Minimum direct gaps for a set of crystals that contain germanium

We calculated the minimum direct gaps of 6 crystals that contain germanium with r2SCAN+SOC. The calculations used the unnamed code. The table gives the results. Structural relaxation was done separately, with PBE. The mean atomic mass follows directly from the composition. It is not computed.

| crystal | structure | minimum direct gap (eV) | mean atomic mass (u) |
|---|---|---|---|
| Si2GeO6 | C222 | 5.18 | 24.98 |
| ZrHfSiGeO8 | I-4 | 4.76 | 41.54 |
| Si4Ge5Sn | I-4m2 | 0.39 | 59.42 |
| SiGe3 | Cm | 0.58 | 61.49 |
| Si3Ge13 | P3m1 | 0.24 | 64.28 |
| SiGeSn | Cm | 0.22 | 73.14 |

The minimum direct gap largely runs against the mean atomic mass. Crystals with a higher mean atomic mass mostly show a smaller minimum direct gap. Compare SiGe3 with Si4Ge5Sn. The mean atomic mass of SiGe3 is higher, at 61.49 u against 59.42 u. But its minimum direct gap is larger, at 0.58 eV against 0.39 eV. The minimum direct gap ranges from 0.22 eV for SiGeSn to 5.18 eV for Si2GeO6.